Below are maximum shift of a host atom, outward shift of the neighbours and defect formation energy for 11 nitrogen vacancies. The values come from PET-OMat-S calculations run in UPET.

```
crystal     crystal structure                                                                 defect  max. shift of a host atom (Å)  mean outward shift of neighbours (Å)  defect formation energy (eV)
ZnSiN2                    R3m                             N vacancy (next to 1 Si), cell of 27 atoms                            0.2                                   0.0                           1.1
Al3InN4                    Cm                              N vacancy (site 1 of 4), cell of 31 atoms                            0.2                                   0.0                           2.0
Ge2SiN4                  Imma                    N vacancy (next to 2 Ge and 2 Si), cell of 27 atoms                            0.2                                   0.1                           2.2
WMoN2                    P3m1                     N vacancy (next to 3 Mo and 1 W), cell of 35 atoms                            0.2                                  -0.1                           1.5
HfTiN2                   P2/m                              N vacancy (site 2 of 4), cell of 23 atoms                            0.1                                   0.1                           3.2
Sc4Al3GaN8                 Pm                    N vacancy (next to 2 Ga and 4 Sc), cell of 31 atoms                            0.1                                   0.0                           3.1
ScAlN2                   C2/m   N vacancy, +1% biaxial strain in the (11-20) plane, cell of 35 atoms                            0.1                                   0.1                           4.0
Zr2Hf3N5                 R-3m                              N vacancy (site 2 of 3), cell of 29 atoms                            0.1                                   0.1                           3.4
HfTiNb2N4                Pmm2              N vacancy (next to 2 Hf, 2 Nb and 2 Ti), cell of 31 atoms                            0.1                                   0.0                           2.7
Ti2N                 P4_2/mnm                                            N vacancy, cell of 23 atoms                            0.0                                   0.0                           4.3
AlN                  wurtzite  N vacancy, −1.5% biaxial strain in the (0001) plane, cell of 35 atoms                            0.0                                   0.0                           4.4
```

Crystals with a higher defect formation energy mostly have a smaller maximum shift of a host atom. The defects are neutral. Their energies refer to atoms exchanged with the pure elements.